I ran r2SCAN calculations in VASP 6.6.1 on 9 crystals that contain lithium to get their minimum direct gap and extinction coefficient at 193 nm. The table gives the results.

```
crystal     structure  minimum direct gap (eV)  extinction coefficient at 193 nm
Li3NbO4         I-43m                      4.5                              1.26
LiO          P4_2/mnm                      4.1                              0.01
Li8GeSnO8        Amm2                      3.9                              0.31
Li2AlGaSe4        I-4                      3.2                              1.89
LiNbO3           P4mm                      3.1                              1.69
LiVO3             R-3                      2.9                              1.24
Li2GaInS4       I-42m                      2.6                              1.19
Li2TaBiO6          R3                      2.2                              1.46
Li3BiO4         I-43m                      1.7                              0.27
```

There is no clear tendency linking the minimum direct gap to the extinction coefficient at 193 nm among these crystals. The extinction coefficient at 193 nm hardly differs between Li3NbO4 (1.26) and LiVO3 (1.24), while the minimum direct gap does, 4.5 eV against 2.9 eV.